We calculated the shear modulus and c-axis product of resistivity and mean free path of 8 crystals that contain molybdenum with PBEsol, using the unnamed plane-wave code, and collected the results in the table.

| crystal | shear modulus (GPa) | c-axis product of resistivity and mean free path (×10⁻¹⁶ Ω m²) |
|---|---|---|
| TiAlMo2 (P4/mmm) | 77 | 5.463 |
| Ti3Ru2Mo (P4/mmm) | 89 | 12.932 |
| Al2RhMo (P4/mmm) | 99 | 6.045 |
| VMoSiC (P3m1) | 114 | 13.597 |
| HfMoSi4 (P4/mmm) | 134 | 29.816 |
| WMoC (R3m) | 142 | 11.454 |
| Co2RuMo (P4/mmm) | 169 | 6.695 |
| Ta2MoC3 (P-3m1) | 211 | 8.277 |

In this table, c-axis product of resistivity and mean free path and shear modulus show no clear relation. Start with the extremes: the c-axis product of resistivity and mean free path is largest for HfMoSi4, at 29.816 ×10⁻¹⁶ Ω m², and smallest for TiAlMo2, at 5.463 ×10⁻¹⁶ Ω m².